Maximum zone-centre phonon frequency without LO shift, minimum optical phonon frequency and density of crystals of 5 elements

So what we're looking at is maximum zone-centre phonon frequency without LO shift, minimum optical phonon frequency and density for 10 crystals of 5 elements, all calculated with r2SCAN in the unnamed plane-wave code.

| crystal | max. phonon at Γ, no LO shift (cm⁻¹) | min. optical phonon at Γ (cm⁻¹) | density (g/cm³) |
|---|---|---|---|
| CdCu2PbTeS3 (Cm) | 280.04 | 54 | 5.77 |
| Sr2Au2SeSF2 (P4mm) | 298.80 | -104 | 7.72 |
| BaLiAgGeSe4 (I-4) | 312.62 | 37 | 5.05 |
| MgCu2SiSe2S2 (Fmm2) | 467.12 | 67 | 4.13 |
| KLaZrTiO6 (P2/m) | 804.35 | -248 | 5.27 |
| BaCaHfTiO6 (F-43m) | 841.61 | -160 | 6.35 |
| ScGaSiGeO7 (P1) | 1075.37 | 124 | 4.39 |
| BaScBO3F2 (P-62c) | 1260.00 | 78 | 4.46 |
| Sr2CaGa3Sn3H3 (R3) | 1277.13 | 74 | 5.04 |
| RbBe2BO3F2 (R32) | 1305.58 | 75 | 2.96 |

A crystal with a higher minimum optical phonon frequency here usually has a lower density, though it isn't a strict rule. If you compare Sr2Au2SeSF2 with KLaZrTiO6, it goes against the trend. Sr2Au2SeSF2 has the higher minimum optical phonon frequency (-104 cm⁻¹ against -248 cm⁻¹), and still its density (7.72 g/cm³) is higher than that of KLaZrTiO6 (5.27 g/cm³). Among these crystals, Sr2Au2SeSF2 has the highest density, 7.72 g/cm³, while RbBe2BO3F2 has the lowest, 2.96 g/cm³. If you look at Sr2CaGa3Sn3H3 and RbBe2BO3F2, the minimum optical phonon frequency is close, 74 cm⁻¹ versus 75 cm⁻¹, but the density is 5.04 g/cm³ versus 2.96 g/cm³, which is a clear difference.

One thing to keep in mind when reading the table: the negative phonon frequencies are really imaginary frequencies, and they mean the structure is not stable as it stands.